**Band gap and mean nearest-neighbour distance: calculated values for crystals that contain yttrium**

The 13 crystals that contain yttrium in this table are compared by band gap and mean nearest-neighbour distance. The calculations used PBE and were run in Quantum ESPRESSO.

| crystal | band gap (eV) | mean nearest-neighbour distance (Å) |
|---|---|---|
| Y2BrClO2 (P4mm) | 4.748 | 2.5308 |
| YAgSn (P6_3mc) | 0.000 | 2.9063 |
| YSc2InN4 (C2/m) | 0.967 | 2.2925 |
| YNbSi4 (Amm2) | 0.000 | 2.5747 |
| YNb (Cm) | 0.000 | 2.9035 |
| Cs2YAgF6 (Fm-3m) | 3.351 | 2.4435 |
| YSc2AlO6 (R3) | 4.470 | 2.0076 |
| YGaInN3 (Cc) | 1.643 | 2.0585 |
| YF3 (Pnma) | 7.668 | 2.2474 |
| LaYS2 (P4/mmm) | 0.000 | 2.8594 |
| Y2ScNbO7 (Cm) | 4.197 | 1.9780 |
| YN (rock salt) | 0.213 | 2.4527 |
| YMnSe3 (P6_3/mmc) | 0.000 | 2.5857 |

Sorted by band gap, the crystals fall roughly into the reverse order by mean nearest-neighbour distance. A larger band gap usually comes with a smaller mean nearest-neighbour distance. Compare Y2BrClO2 (band gap 4.748 eV, mean nearest-neighbour distance 2.5308 Å) with YGaInN3 (band gap 1.643 eV, mean nearest-neighbour distance 2.0585 Å). The band gap is larger for Y2BrClO2, but the mean nearest-neighbour distance is larger, contrary to the tendency. Of the crystals listed, YAgSn has the largest mean nearest-neighbour distance, 2.9063 Å, and Y2ScNbO7 has the smallest, 1.9780 Å.

A calculated result does not establish that a crystal can be made, and some of the crystals considered here exist only on paper.